**The band gap, density and volume per atom of crystals of space group I-4**

Here are 7 crystals of space group I-4 with their band gap, density and volume per atom. Every value comes from a PBE calculation run in the unnamed plane-wave code.

```
crystal     band gap (eV)  density (g/cm³)  volume per atom (Å³)
Ag2HgSiSe4           0.26              5.9                  26.7
Ga6H                 0.00              5.9                  16.9
CdAg2SiTe4           0.49              5.6                  32.4
BeCu2GeSe4           0.25              5.2                  20.9
Ge4N3                0.00              4.8                  16.3
P4C                  0.36              2.7                  17.0
MgAlPS4              0.75              2.2                  23.0
```

The band gap generally follows the volume per atom. Crystals with a larger volume per atom mostly show a larger band gap, even if not all of them do. Not every crystal fits. Ag2HgSiSe4 has a volume per atom of 26.7 Å³ and P4C one of 17.0 Å³, so the volume per atom of Ag2HgSiSe4 is larger. Yet the band gap of Ag2HgSiSe4 is smaller: 0.26 eV against 0.36 eV. The volume per atom barely differs between Ga6H (16.9 Å³) and P4C (17.0 Å³), but the band gap clearly does, at 0.00 eV and 0.36 eV.